## Densities of states near the Fermi level for a set of crystals of space group P-6m2

Here are 11 crystals of space group P-6m2 with their densities of states near the Fermi level. None of these numbers were measured. They come from PBE calculations run in GPAW. The crystal structures were relaxed beforehand with a different method, PBEsol. Unlike the other values, the mean atomic mass is fixed by the formula alone.

| crystal | DOS within 0.2 eV of the Fermi level (states/eV per atom) | mean atomic mass (u) |
|---|---|---|
| Sc2CO | 0.07 | 29 |
| TaPbSe2 | 0.41 | 137 |
| HfCrN2 | 0.49 | 65 |
| CsLaTi2Se6 | 0.36 | 84 |
| RuMo3N4 | 0.54 | 56 |
| TiCrN2 | 0.49 | 32 |
| TaNbC2 | 0.44 | 74 |
| Al5CuAg4 | 0.23 | 63 |
| LiMg7 | 0.37 | 22 |
| RbTiPBr2 | 0.27 | 65 |
| RuWCN | 0.66 | 78 |

Knowing the mean atomic mass of a crystal in this table tells you little about its density of states near the Fermi level. At the top for density of states near the Fermi level stands RuWCN, with 0.66 states/eV per atom. At the bottom stands Sc2CO, with 0.07 states/eV per atom.

These are calculated results. They do not show whether all of the crystals can be made, and some of them exist only on paper.